Effective electron mass and formation energy for crystals of space group P2/m

Calculations with PBE in VASP 6.6.1 supplied the effective electron mass and formation energy shown here for 10 crystals of space group P2/m. Values of mean atomic mass follow from the formula alone.

\begin{tabular}{lrrr}
\hline
crystal & mean atomic mass (u) & electron mass (mₑ) & formation energy (eV/atom) \\
\hline
TaNbO5 & 51 & 1.415 & -2.7714 \\
Y4PClO4 & 49 & 0.729 & -3.0297 \\
HfGe3O8 & 44 & 0.255 & -2.0525 \\
AlInCu2O4 & 42 & 0.544 & -1.5468 \\
YSc4GaN6 & 35 & 0.233 & -1.4948 \\
SiGe2SnO8 & 35 & 0.240 & -1.7959 \\
BaSiF6 & 35 & 0.584 & -2.6743 \\
VZn4AlO8 & 33 & 0.845 & -1.8286 \\
YSc2Al3N6 & 29 & 0.302 & -1.2773 \\
Li3AgB4C4 & 18 & 0.282 & -0.2037 \\
\hline
\end{tabular}

In general, a higher mean atomic mass goes with a lower formation energy in this table. AlInCu2O4 and BaSiF6 run against this tendency: AlInCu2O4 has the higher mean atomic mass of the two (42 u against 35 u), yet its formation energy is higher (-1.5468 eV/atom against -2.6743 eV/atom). At -0.2037 eV/atom, the formation energy of Li3AgB4C4 is the highest listed. Y4PClO4 sits at the other end with -3.0297 eV/atom. Of the entries, 6 contain oxygen. Their mean formation energy is -2.1708 eV/atom, against -1.4125 eV/atom for the remainder.